**Band gap, density and mean nearest-neighbour distance across crystals of four elements**

Take 14 crystals of four elements. Their band gap, density and mean nearest-neighbour distance were worked out with LDA in CP2K, and that is what the table shows. We didn't calculate the mean atomic mass. You can read it off the chemical formula.

```
crystal,band gap (eV),density (g/cm³),mean nearest-neighbour distance (Å),mean atomic mass (u)
MgZn3C4N8 (R-3m),1.9,3.83,1.457,23.8
Na2AlGaO4 (P-3m1),1.4,3.77,1.988,25.8
Y2Al2GaN5 (R3m),1.9,4.70,1.959,37.2
Al5GaAs3P3 (Pmm2),1.2,3.43,2.379,43.5
Sc6InBiN8 (C2/m),0.0,6.25,2.199,44.1
AlGa2AsP2 (I-4m2),1.3,4.07,2.365,50.5
MgCdGe2P4 (I-4),1.4,3.92,2.362,50.7
Cs2CdSe2O6 (R-3m),3.7,5.37,2.029,57.5
Si2Ge3Sn2C (Cmm2),0.0,5.31,2.214,65.4
YInAg2S4 (I-4),1.2,4.73,2.478,68.5
AlGa2In2As5 (R3m),0.0,5.25,2.468,77.1
Al2GaBSb4 (Pmm2),0.3,5.10,2.518,77.7
CdCu2SnSe4 (I-42m),0.0,5.96,2.431,84.3
Ga5InSb5As (Pmm2),0.0,5.71,2.602,95.6
```

Sc6InBiN8 comes out with the highest density in the table, 6.25 g/cm³, while Al5GaAs3P3 has the lowest, 3.43 g/cm³. Looking across the table, a higher density tends to come with a higher mean atomic mass. The tendency does not hold for every pair. Sc6InBiN8 has the higher density (6.25 g/cm³ against 5.10 g/cm³ for Al2GaBSb4), yet its mean atomic mass of 44.1 u is lower than that of Al2GaBSb4, at 77.7 u. Although the atoms in Al2GaBSb4 are heavier than those in Sc6InBiN8, the volume per atom is 25.29 Å³ against 11.72 Å³, and that extra room is what makes Al2GaBSb4 the less dense crystal. With densities of 4.70 g/cm³ and 4.73 g/cm³, Y2Al2GaN5 and YInAg2S4 are practically level, while their mean atomic masses, 37.2 u and 68.5 u, differ clearly. Averaged over the 3 crystals that contain phosphorus, the density is 3.81 g/cm³. For the remaining ones it is 5.09 g/cm³.

Keep in mind that LDA usually underestimates volumes slightly, so the densities it gives are slightly too high.